I used VASP with mBJ to calculate the band gaps for 14 crystals of two elements. The table gives the values I obtained. For the geometry of each crystal I used structures relaxed earlier with PBEsol. The mean atomic mass follows from the formula of each crystal and was not obtained from the calculations.

```
crystal,structure,band gap (eV),mean atomic mass (u)
BeO,wurtzite,9.60,13
SiC,wurtzite,3.33,20
FeF2,rutile,3.30,31
Si5Sn,Imm2,0.88,43
ZnS,P6_3mc,3.85,49
SnO2,P4_2/mnm,2.85,50
SbO2,C2/c,2.99,51
Mg2Sn,antifluorite,0.15,56
SbS2,C2/c,0.66,62
HfO2,I4_1/amd,6.16,70
ZnSe2,Pa-3,1.50,74
SbSe2,C2/c,0.50,93
OsSe2,Pnnm,0.54,116
HgTe,zinc blende,0.00,164
```

The band gap ranges from 0.00 eV for HgTe to 9.60 eV for BeO. There is a rough trend in the table. The crystals with a larger band gap usually have a lower mean atomic mass. An example that breaks the pattern is HfO2 compared with Si5Sn. Its band gap (6.16 eV) is larger than that of Si5Sn (0.88 eV), and still its mean atomic mass (70 u) is higher than the 43 u of Si5Sn. ZnSe2 is another exception: its band gap is larger than that of Mg2Sn (1.50 eV against 0.15 eV), but its mean atomic mass is higher (74 u against 56 u). If I only take the 4 crystals that contain oxygen, the mean band gap is 5.40 eV. The other crystals give a mean of 1.47 eV. The band gap decreases steadily through the series SbO2 2.99 eV, SbS2 0.66 eV, SbSe2 0.50 eV, in which one element is swapped for the next heavier one in the same group.